All the values in the table below come from calculations, not measurements: PET-OMAD-S+D3(BJ) in UPET was used to work out the defect formation energy and outward shift of the neighbours of 10 point defects in crystals that contain silicon.

```
crystal     crystal structure                                                       defect  defect formation energy (eV)  mean outward shift of neighbours (Å)
Si5SnC6                  P3m1                          Si-on-Sn antisite, cell of 48 atoms                        -3.205                                -0.191
ZrSi3Ge2N8                 Cc            Si-on-Ge antisite (site 2 of 2), cell of 28 atoms                        -2.511                                -0.084
Si3Ge4Sn3                 R3m  Ge-on-Sn antisite (next to 1 Ge and 3 Si), cell of 30 atoms                        -0.185                                -0.136
SiO2                       P1                    O vacancy (site 6 of 8), cell of 23 atoms                         1.067                                -0.184
Si3Ge3N8                 R-3m            Ge-on-Si antisite (6-fold site), cell of 28 atoms                         2.556                                 0.061
HfPtSi           half-Heusler                                 Pt vacancy, cell of 23 atoms                         2.885                                -0.131
W2MoSi6                  C222                                 Mo vacancy, cell of 35 atoms                         3.529                                -0.076
Si4GeC5                   R3m             Si-on-C antisite (site 3 of 5), cell of 40 atoms                         3.757                                 0.230
Si7SnC8                    Cm                   Si vacancy (site 5 of 7), cell of 31 atoms                         7.630                                 0.371
SiC               zinc blende                                 Si vacancy, cell of 53 atoms                         8.004                                 0.127
```

- Of the crystals in the table, the Si vacancy in Si7SnC8 has the largest outward shift of the neighbours, at 0.371 Å, and the Si-on-Sn antisite in Si5SnC6 has the smallest, at -0.191 Å.
- Broadly speaking, where the outward shift of the neighbours is larger, the defect formation energy is higher as well.
- Compare the Si-on-Ge antisite in ZrSi3Ge2N8 with the O vacancy in SiO2. Although the Si-on-Ge antisite in ZrSi3Ge2N8 has the larger outward shift of the neighbours of the two (-0.084 Å and -0.184 Å), its defect formation energy of -2.511 eV is lower than the 1.067 eV of the O vacancy in SiO2.
- The 4 crystals that contain carbon have a mean outward shift of the neighbours of 0.134 Å, while the rest have a mean of -0.092 Å.

All defects here are neutral. Their energies refer to atoms exchanged with the pure elements.